Change in volume per atom and maximum gap near the Fermi level in a set of point defects in crystals that contain gallium

Listed here are 16 point defects in crystals that contain gallium with their change in volume per atom and maximum gap near the Fermi level, calculated at the r2SCAN+D3(BJ)-ATM level using the unnamed code.

| crystal | crystal structure | defect | change in volume (%) | max. gap near the Fermi level (eV) |
|---|---|---|---|---|
| Sc3GaN4 | R-3m | S-doped, cell of 32 atoms | 3.4 | 0.8 |
| GaCuSeS | Cc | I-doped, +0.75% biaxial strain in the (001) plane, cell of 32 atoms | 3.1 | 0.7 |
| GaCuSe2 | I-42d | Hg-doped, cell of 32 atoms | 1.4 | 0.6 |
| Ga2CuAgTe2Se2 | C2 | I-doped, cell of 40 atoms | 1.3 | 0.5 |
| Ga6AsP5 | Cm | Sn-doped, cell of 36 atoms | 1.2 | 0.8 |
| Al2GaAs2P | Cm | 11.1% Te | 1.2 | 1.7 |
| GaN | wurtzite | 2.78% Re | 0.6 | 2.4 |
| Ga4SnSb2Te | I-42m | Cl-doped, cell of 32 atoms | 0.3 | 0.3 |
| Al4GaInAs2P4 | C2 | Ge-doped, cell of 36 atoms | 0.2 | 1.4 |
| GaIn2As3 | Imm2 | Ge-doped, cell of 30 atoms | 0.1 | 0.3 |
| GaSb | zinc blende | Sn-doped, cell of 32 atoms | −0.1 | 0.5 |
| AlGaInP3 | C222_1 | Zn-doped, cell of 24 atoms | −0.2 | 1.8 |
| GaS | P6_3/mmc | Si-doped, cell of 32 atoms | −0.5 | 0.6 |
| CaGa2O4 | spinel | Cd-doped, cell of 28 atoms | −0.6 | 3.2 |
| Ga4GeSb2Se | I-42m | S-doped, cell of 40 atoms | −0.7 | 0.4 |
| AlGaIn2P4 | Cm | 12.5% Si, −2% biaxial strain in the (001) plane | −1.0 | 1.6 |

Sorting the crystals by change in volume per atom does not bring their maximum gaps near the Fermi level into any recognizable pattern. Averaged over the 3 crystals that contain copper, the change in volume per atom is 1.9 %. For the rest of the table, the mean is 0.3 %.